The table lists the band gap and effective hole mass of 7 crystals of space group C2/m, calculated with PBEsol in SIESTA. The crystal structures come from an earlier relaxation with PBE. The calculations do not produce the mean atomic mass. The formula determines it.

```
crystal     mean atomic mass (u)  band gap (eV)  hole mass (mₑ)
Mg8ZnCdO10                 26.61          2.592           2.071
LaY5Nb2O14                 45.15          2.853           1.911
Ca4TeCI2                   69.22          0.978           1.898
V2Zn2O7                    31.33          2.314           1.819
Zn2As2O7                   35.69          1.750           1.764
AlGa2In3N6                 49.58          0.588           0.594
Sc2AlN3                    26.49          0.410           0.439
```

Crystals with a larger effective hole mass mostly have a larger band gap as well. One exception is Mg8ZnCdO10 compared with LaY5Nb2O14. Its effective hole mass is larger (2.071 mₑ against 1.911 mₑ), while its band gap is smaller (2.592 eV against 2.853 eV). Splitting the table, the 4 crystals that contain oxygen give a mean effective hole mass of 1.891 mₑ, the remaining ones 0.977 mₑ.